## Computed values for crystals of four elements: density and band gap

This table gives 11 crystals of four elements and their density and band gap. All values come from r2SCAN calculations run in the unnamed code.

```
crystal               density (g/cm³)  band gap (eV)
ZrHfNb2N4 (Pmm2)                9.477            0.0
AlFeAu2O4 (R-3m)                9.582            0.0
Ni3PtSi4Ge4 (I4/mmm)            7.178            0.0
Ti3Ta3Al2C4 (P3m1)              8.381            0.0
CsKOs4O12 (I-4m2)               7.233            0.0
Ti2MnFeO6 (R3)                  4.802            0.3
HfPbBi2O6 (Pmm2)                8.624            1.3
Sc2Ga3InN6 (Cm)                 6.162            1.7
ZrHf2TiO8 (Immm)                7.146            3.0
LuYAl2O6 (P4/mmm)               6.962            3.5
BaAlGaO4 (P6_3)                 4.592            4.2
```

Of the crystals in the table, AlFeAu2O4 has the highest density, at 9.582 g/cm³. BaAlGaO4 has the lowest, at 4.592 g/cm³. Crystals with a larger band gap mostly have a lower density. HfPbBi2O6 goes against this tendency when set beside Ni3PtSi4Ge4. Its band gap is larger (1.3 eV against 0.0 eV). Its density is higher (8.624 g/cm³ against 7.178 g/cm³). The comparison of ZrHf2TiO8 with Ti2MnFeO6 also runs against the tendency. The band gap of ZrHf2TiO8 is 3.0 eV, and that of Ti2MnFeO6 is 0.3 eV. The density of ZrHf2TiO8, however, is higher, at 7.146 g/cm³ compared with 4.802 g/cm³. The table holds 3 crystals that contain hafnium. The mean density is 8.416 g/cm³ for these and 6.861 g/cm³ for the rest.